Here we turn to 12 crystals that contain oxygen. Their effective hole mass and minimum direct gap, as listed in the table, come from calculations with optB88-vdW performed in VASP. Relaxation of the crystal structures had been carried out with r2SCAN before the present calculations. As for the mean atomic mass, it follows from the formula alone and is not a product of the calculations.

| crystal | structure | hole mass (mₑ) | mean atomic mass (u) | minimum direct gap (eV) |
|---|---|---|---|---|
| ScPb2SbO6 | P4/mmm | 0.6 | 68 | 2.356 |
| ZrHf2SnO8 | I-42m | 1.6 | 58 | 3.942 |
| K3NaW2O6 | P-3 | 3.0 | 50 | 2.095 |
| CuRhO2 | R-3m | 2.1 | 50 | 1.093 |
| Y2TaNbO8 | P2 | 1.8 | 48 | 3.794 |
| TaNb2AsO10 | Amm2 | 2.0 | 43 | 3.137 |
| MgCdGeSnO6 | R3 | 2.1 | 42 | 1.759 |
| K3NaTe2O6 | P-3 | 2.1 | 41 | 3.869 |
| HfTi3O8 | Cmmm | 2.5 | 38 | 2.038 |
| K3NaSe2O6 | P-3 | 2.3 | 33 | 4.711 |
| TiSiO4 | C2 | 2.2 | 23 | 3.654 |
| AlPO4 | I-4 | 4.5 | 20 | 5.734 |

No crystal in the table exceeds AlPO4 in effective hole mass (4.5 mₑ), and none falls below ScPb2SbO6 (0.6 mₑ). The table shows a general tendency for the mean atomic mass to decrease with increasing effective hole mass, even if individual crystals depart from it. The tendency is not without exceptions. Thus K3NaW2O6 has a larger effective hole mass than K3NaTe2O6 (3.0 mₑ against 2.1 mₑ), yet its mean atomic mass is higher: 50 u compared with 41 u.